Below are 10 crystals of space group P3m1. The Young's modulus, c-axis lattice thermal conductivity at 300 K and elastic constant C12 shown for them are PBEsol results from the unnamed code.

| crystal | Young's modulus (GPa) | c-axis lattice thermal conductivity at 300 K (W/(m K)) | C12 (GPa) |
|---|---|---|---|
| Si7Ge5 | 141.00 | 27.27 | 46.58 |
| Al6SbP5 | 103.02 | 7.99 | 54.60 |
| Al6As5P | 99.97 | 29.07 | 52.09 |
| Ga2In4As3P3 | 82.12 | 11.23 | 42.74 |
| AlIn5As3P3 | 80.36 | 13.85 | 43.05 |
| Al2In4As5P | 77.97 | 9.51 | 45.08 |
| Zn3Te2S | 67.16 | 7.77 | 37.40 |
| In6Sb2AsP3 | 63.01 | 5.71 | 39.90 |
| MgCd5Te4Se2 | 36.17 | 2.83 | 35.74 |
| Hg6Te3Se2S | 35.98 | 0.46 | 40.04 |

Put the c-axis lattice thermal conductivity at 300 K next to the Young's modulus. Where the c-axis lattice thermal conductivity at 300 K is higher, the Young's modulus is mostly higher as well. Compare AlIn5As3P3 with Al6SbP5. The c-axis lattice thermal conductivity at 300 K is 13.85 W/(m K) for AlIn5As3P3 and 7.99 W/(m K) for Al6SbP5. The Young's modulus is 80.36 GPa for AlIn5As3P3 and 103.02 GPa for Al6SbP5. So here the trend breaks, since the Young's modulus of AlIn5As3P3 is lower. Look at the 3 crystals that contain tellurium. On average their Young's modulus is 46.44 GPa. For the rest it is 92.49 GPa.